Films that contain oxygen: ionisation energy, band gap and electron affinity

The table below lists the ionisation energy, band gap and electron affinity of 10 films that contain oxygen, calculated with PBEsol in VASP. All calculations use structures relaxed beforehand with PBE.

```
crystal	crystal structure	film	ionisation energy (eV)	band gap (eV)	electron affinity (eV)
SiGeO4(100)	Cmmm	12.3 Å	8.075	2.42	5.7
HfSnO4(100)	P-42_1m	9.7 Å	7.886	2.30	5.6
MgV2O6(010)	C2/m	5.2 Å	7.638	2.47	5.2
Rh2O3(0001)	R-3c	18.7 Å	4.995	0.41	4.6
AlGaO3(100)	C2/m	6.0 Å	7.223	3.00	4.2
HfTiO4(100)	Pmn2_1	7.8 Å	7.429	3.84	3.6
ZrO2(100)	Pca2_1	8.0 Å	7.175	3.70	3.5
Pb2ClOF(110)	Cmme	8.0 Å	5.575	2.49	3.1
HfO2(100)	Pca2_1	10.5 Å	7.083	4.05	3.0
CdSn2O3(100)	C2/m	13.7 Å	4.262	1.24	3.0
```

Where the electron affinity is larger, the ionisation energy is in most cases higher too. For Rh2O3(0001) and ZrO2(100), the tendency is reversed. Although Rh2O3(0001) has the larger electron affinity (4.6 eV against 3.5 eV), its ionisation energy of 4.995 eV is lower than that of ZrO2(100), 7.175 eV.